The table below gives the formation energy, minimum direct gap and effective hole mass of 20 crystals of four elements. I calculated all values with PBEsol in CP2K.

\begin{tabular}{lrrrr}
\hline
crystal & structure & formation energy (eV/atom) & minimum direct gap (eV) & hole mass (mₑ) \\
\hline
BaSrNb4O12 & P2/m & -2.889 & 3.690 & 1.155 \\
BaSrHf2O6 & R3m & -3.525 & 3.595 & 1.123 \\
Sr2HfTiO6 & Amm2 & -3.387 & 2.962 & 1.227 \\
AlGa3B2N6 & Cm & -0.736 & 2.841 & 0.651 \\
La2ZrPbO6 & R-3 & -2.891 & 2.556 & 0.866 \\
HfTiPb2O6 & Fm-3m & -2.540 & 2.410 & 0.414 \\
MgAl4HgO8 & F-43m & -2.570 & 2.388 & 0.869 \\
ZrSnPb2O6 & Amm2 & -1.903 & 2.169 & 0.625 \\
Zr2HfTiO8 & R-3m & -3.379 & 2.116 & 0.743 \\
ZrTi2Pb3O9 & Cmmm & -2.393 & 2.068 & 0.446 \\
YV2AlO8 & I-4 & -2.691 & 2.062 & 1.629 \\
KLiNb2O6 & R32 & -2.534 & 1.892 & 1.983 \\
Sc2AlGaS6 & R3 & -1.410 & 1.869 & 0.393 \\
GaInBi2O6 & P-6m2 & -1.323 & 1.725 & 1.241 \\
ZnAlInO4 & R3m & -2.073 & 1.724 & 2.199 \\
Cs4TaGaCl12 & R-3m & -1.766 & 1.062 & 2.847 \\
Al4Sb2AsP & Cm & -0.259 & 0.941 & 0.218 \\
Cd2PbTe2Se & Cm & -0.318 & 0.817 & 0.556 \\
YScAl2N4 & P2/m & -1.525 & 0.574 & 0.455 \\
Al3GaSb2As2 & Fmm2 & -0.218 & 0.467 & 0.127 \\
\hline
\end{tabular}

The table shows a general trend of lower formation energies in crystals with larger minimum direct gaps. AlGa3B2N6 does not fit this tendency: its minimum direct gap is larger than that of KLiNb2O6 (2.841 eV against 1.892 eV), yet its formation energy is higher (−0.736 eV/atom against −2.534 eV/atom).

Of the crystals in the table, 3 contain strontium. Their mean minimum direct gap is 3.416 eV, compared with 1.746 eV for the remaining ones. At 3.690 eV, the minimum direct gap of BaSrNb4O12 is the largest in the set. The smallest minimum direct gap belongs to Al3GaSb2As2, with 0.467 eV.